The table below lists the formation energy, maximum zone-centre phonon frequency without LO shift, minimum optical phonon frequency and minimum direct gap of 8 crystals of three elements. All values were calculated with PBEsol in the unnamed code.

| crystal | formation energy (eV/atom) | max. phonon at Γ, no LO shift (cm⁻¹) | min. optical phonon at Γ (cm⁻¹) | minimum direct gap (eV) |
|---|---|---|---|---|
| Si2Ge3Sn (I-4m2) | 0.059 | 380.5 | 60.3 | 0.149 |
| HfSnS4 (Imma) | -0.958 | 326.9 | 23.5 | 0.305 |
| LiCuS (P4_2/mmc) | -0.734 | 484.5 | 61.0 | 0.369 |
| Zn2Cd3Te5 (R3m) | -0.372 | 185.8 | 22.3 | 0.686 |
| YCuS2 (Pnma) | -1.394 | 374.3 | 33.2 | 1.018 |
| Ca3PbSe4 (Pmmm) | -1.654 | 213.7 | 55.3 | 1.936 |
| LiAlSe2 (I-42d) | -1.060 | 375.2 | 72.0 | 2.908 |
| Li4SO (P-43m) | -1.319 | 712.9 | 16.6 | 2.922 |

The largest minimum direct gap in the table was found for Li4SO (2.922 eV), the smallest for Si2Ge3Sn (0.149 eV). The minimum direct gap and the formation energy tended to move in opposite directions: where the minimum direct gap was larger, the formation energy was usually lower. A comparison of Zn2Cd3Te5 and HfSnS4 gave a contrary result: Zn2Cd3Te5 had a larger minimum direct gap (0.686 eV, against 0.305 eV for HfSnS4), but its formation energy was higher (-0.372 eV/atom, against -0.958 eV/atom).